Table of density and formation energy for crystals that contain antimony

Here you find 14 crystals that contain antimony with their density and formation energy, each calculated with PBE in VASP.

\begin{tabular}{lrrr}
\hline
crystal & structure & density (g/cm³) & formation energy (eV/atom) \\
\hline
Ga6BSb4As3 & R3m & 5.275 & -0.0912 \\
BiSbO4 & I4\_1/a & 7.763 & -1.2879 \\
Al2GaSb2N & Imm2 & 4.724 & -0.1780 \\
AlAg6Sb & Pmm2 & 8.903 & -0.0073 \\
Ba3Mg2Hf3Sb10 & Amm2 & 7.211 & -0.3789 \\
AlGa4Sb5 & I-4 & 5.055 & -0.1621 \\
ScAl2Ga4SbN8 & I-4m2 & 5.002 & -0.5250 \\
AlGaIn4Sb6 & Pm & 5.193 & -0.1257 \\
AlGa4In3Sb8 & P3m1 & 5.196 & -0.1149 \\
AlIn2BSb4 & P-4m2 & 5.246 & 0.1615 \\
AlGa5Sb6 & Cm & 5.091 & -0.1607 \\
Ga3In3Sb4P2 & Cm & 5.146 & -0.1495 \\
AlGa5InSb7 & R3m & 5.147 & -0.1461 \\
Ga2In2SbAs3 & Amm2 & 5.257 & -0.2145 \\
\hline
\end{tabular}

AlAg6Sb has the highest density in the table, 8.903 g/cm³, and Al2GaSb2N has the lowest, 4.724 g/cm³. Knowing the formation energy of a crystal here tells you little about its density. Split the table into the 10 crystals that contain gallium and the rest. The mean density is 5.109 g/cm³ in the first group and 7.281 g/cm³ in the second.